The table below lists the minimum direct gaps of 9 crystals that contain arsenic, calculated with PBE+SOC in GPAW. The structures used here come from an earlier relaxation with PBEsol. Keep in mind that the mean atomic mass comes straight from the formula, not from the calculations.

| crystal | structure | mean atomic mass (u) | minimum direct gap (eV) |
|---|---|---|---|
| AlAs | wurtzite | 50.95 | 1.7 |
| Al3SbAs2 | P3m1 | 58.76 | 0.5 |
| GaAlAs2 | Pmn2_1 | 61.64 | 1.1 |
| GaAs | zinc blende | 72.32 | 0.4 |
| GaInAsP | P-4m2 | 72.61 | 0.4 |
| GaInAsP | Pmm2 | 72.61 | 0.3 |
| AlInAs2 | R3m | 72.91 | 0.5 |
| AlIn2As3 | I-4m2 | 80.23 | 0.2 |
| SrCd2As2 | P-3m1 | 92.46 | 0.2 |

- As a rule, the minimum direct gap goes down as the mean atomic mass goes up, though not in every case.
- AlInAs2 does not fit this tendency. Its mean atomic mass is higher than that of GaAs (72.91 u against 72.32 u), yet its minimum direct gap is larger (0.5 eV against 0.4 eV).
- The 5 crystals that contain aluminium have a mean minimum direct gap of 0.8 eV, the others one of 0.3 eV.